## Calculated bulk modulus and Poisson's ratio for crystals that contain tin

This table gives calculated bulk modulus and Poisson's ratio of 20 crystals that contain tin. The calculations were done with MACE-MPA-0 in MACE. Unlike the other values, the mean atomic mass comes directly from the formula.

```
crystal              mean atomic mass (u)  bulk modulus (GPa)  Poisson's ratio
Mg2In2HgSn (Pm)                     99.59               37.81           0.4208
Ni2AgSn (Heusler)                   85.99              131.50           0.3898
AlGaCd3SnO8 (Cm)                    48.62              135.42           0.3722
ZnCdSn2Sb4 (Aem2)                  112.78               39.08           0.3680
Si2Ge3Sn2C (Pmm2)                   65.44               57.42           0.3650
NiCu4AgSn2 (Pm)                     82.27              106.84           0.3613
Cd2SnO4 (Pbam)                      58.22              135.61           0.3538
Ni2Cu3AgSn2 (Amm2)                  81.66              109.71           0.3477
Si3Sn9O16 (C222)                    50.31               68.81           0.3423
TiCo2SnO6 (R3)                      38.04              164.09           0.3390
AuPdSn4Bi4 (C2)                    161.41               25.71           0.3341
La3Rh3Sn2Sb (Amm2)                 120.52               91.37           0.3268
VSnO4 (P-42_1m)                     38.94              201.11           0.3106
Zr2CoAuSn2 (R3m)                   112.63              122.93           0.3047
Nb6SnPb (Pm-3)                     110.42              135.15           0.2936
Nb6ZnSn (Pm-3)                      92.69              113.56           0.2898
Si9GeSn2 (P31m)                     46.90               76.30           0.2848
LiCo2Sn (Heusler)                   60.88              102.55           0.2826
SnTe (rock salt)                   123.16               37.75           0.2677
Ba3Hf2SnO9 (P4/mmm)                 68.78              149.37           0.2455
```

No crystal in the table exceeds the Poisson's ratio of Mg2In2HgSn, 0.4208, and none falls below that of Ba3Hf2SnO9, 0.2455. Across these crystals, the Poisson's ratio varies without a clear dependence on the bulk modulus. A mean Poisson's ratio of 0.3663 holds for the 3 crystals that contain silver. The rest average 0.3236. Whether every crystal listed here can actually be made is not settled by these calculations. Some of them are known only on paper.